## Formation energy, density of states near the Fermi level and Fermi velocity of crystals that contain lead

Here are calculated values for 7 crystals that contain lead, covering formation energy, density of states near the Fermi level and Fermi velocity, obtained with optB86b-vdW using VASP 6.6.1.

```
crystal           formation energy (eV/atom)  DOS within 0.2 eV of the Fermi level (states/eV per atom)  mean Fermi velocity (×10⁵ m/s)
In3Pb (Cmmm)                         −0.0015                                                        0.4                            10.6
GaPb (CsCl type)                      0.0674                                                        0.5                            13.5
GaPb (R-3m)                           0.0973                                                        0.5                            12.1
GaPb (I-4m2)                          0.1675                                                        0.6                            10.3
SiPb3 (R3m)                           0.4497                                                        0.3                             6.0
VGe2Pb (P4/mmm)                       0.4914                                                        0.5                             4.3
GePb2C (R3m)                          1.0215                                                        0.3                             5.5
```

The formation energy and the Fermi velocity broadly run against each other here: where the first is higher, the second is usually lower. The trend breaks for GaPb (CsCl type) relative to In3Pb, where a higher formation energy (0.0674 eV/atom rather than −0.0015 eV/atom) comes with a Fermi velocity that is higher, namely 13.5 ×10⁵ m/s rather than 10.6 ×10⁵ m/s.